### Calculated distance to the site's neighbours and change in volume per atom for point defects in crystals that contain lead

This table holds distance to the site's neighbours and change in volume per atom for 8 point defects in crystals that contain lead. The values come from GFN1-xTB calculations in tblite 0.8.0.

| crystal | crystal structure | defect | mean distance to neighbours (Å) | change in volume (%) |
|---|---|---|---|---|
| Si5Sn2Pb | Cm | Bi-doped, cell of 32 atoms | 2.73 | -0.187 |
| Si3PbC4 | P3m1 | Ta-doped, cell of 32 atoms | 2.14 | -1.540 |
| Si5PbN8 | R-3m | C-doped, cell of 28 atoms | 1.99 | 0.988 |
| CdPb4Se5 | I4/mmm | 12.5% Al | 2.89 | -2.999 |
| Si4PbC5 | R3m | Ga-doped, cell of 40 atoms | 2.11 | 0.875 |
| Si5PbC6 | P3m1 | Al-doped, cell of 36 atoms | 2.13 | 0.808 |
| PbSe | I4/mmm | 25% Au, +1% biaxial strain in the (001) plane | 3.01 | -6.182 |
| CdPb3Te4 | R-3m | In-doped, cell of 32 atoms | 3.14 | -0.414 |

Crystals with a larger change in volume per atom mostly have a smaller distance to the site's neighbours. One exception: In-doped CdPb3Te4 has a larger change in volume per atom than CdPb4Se5 with 12.5% Al (-0.414 % against -2.999 %), while its distance to the site's neighbours is larger (3.14 Å against 2.89 Å). The distance to the site's neighbours ranges from 1.99 Å for C-doped Si5PbN8 to 3.14 Å for In-doped CdPb3Te4. Averaged over the 5 crystals that contain silicon, the distance to the site's neighbours is 2.22 Å. The remaining crystals average 3.01 Å.